## Formation energy and elastic constant C12 of crystals that contain caesium

The table lists the formation energy and elastic constant C12 of 12 crystals that contain caesium, calculated with MACE-MPA-0 in MACE.

| crystal | structure | formation energy (eV/atom) | C12 (GPa) |
|---|---|---|---|
| Cs2TaNbO6 | P4/mmm | -2.433 | 95 |
| Cs4TlCl5 | I4 | -1.877 | 8 |
| CsRbICl | P4mm | -1.824 | 11 |
| Cs6I4O | R-3c | -1.536 | 6 |
| CsGaCl3 | cubic perovskite | -1.481 | 24 |
| CsSnI2Br | P4/mmm | -1.201 | 6 |
| Cs4TiSnI12 | R-3m | -1.198 | 5 |
| Cs2SnI6 | Fm-3m | -1.093 | 8 |
| CsInS2 | I4/mcm | -0.908 | 10 |
| CsAlSe2 | Fd-3m | -0.844 | 28 |
| CsHg2 | cubic Laves | -0.217 | 6 |
| Cs2Zn3N2O | P6/mmm | -0.054 | 62 |

No clear link between elastic constant C12 and formation energy is visible here. The highest formation energy belongs to Cs2Zn3N2O, at -0.054 eV/atom. The lowest belongs to Cs2TaNbO6, at -2.433 eV/atom.